Values of longitudinal speed of sound, formation energy, Poisson's ratio and Young's modulus for a set of crystals of two elements

Here we have 9 crystals of two elements. For each one the table gives the longitudinal speed of sound, formation energy, Poisson's ratio and Young's modulus. These are calculated values, from PBEsol runs in SIESTA.

| crystal | longitudinal speed of sound (km/s) | formation energy (eV/atom) | Poisson's ratio | Young's modulus (GPa) |
|---|---|---|---|---|
| VRu (Imma) | 6.68 | −0.214 | 0.31 | 309 |
| ZrS (rock salt) | 6.24 | −1.640 | 0.32 | 158 |
| AuPt (R-3m) | 3.78 | 0.045 | 0.39 | 143 |
| AuPd3 (Cu3Au type) | 4.30 | −0.039 | 0.38 | 137 |
| Al3Cu (Cmmm) | 6.57 | −0.047 | 0.30 | 133 |
| Al2Cu (I4/mcm) | 6.09 | −0.158 | 0.32 | 115 |
| LaGe3 (Cu3Au type) | 4.33 | −0.488 | 0.25 | 109 |
| CuAu3 (Cu3Au type) | 3.57 | −0.015 | 0.40 | 100 |
| InPb (R-3m) | 2.25 | −0.001 | 0.43 | 16 |

- Which crystal has the highest formation energy? It is AuPt, at 0.045 eV/atom. The lowest belongs to ZrS, at −1.640 eV/atom.
- A rough rule holds in this set. A higher formation energy tends to come with a higher Poisson's ratio. Treat it as a tendency only.
- The trend does not hold for every pair. Compare Al3Cu with ZrS. The formation energy of Al3Cu is −0.047 eV/atom, that of ZrS is −1.640 eV/atom. But the Poisson's ratio of Al3Cu is lower, at 0.30 against 0.32.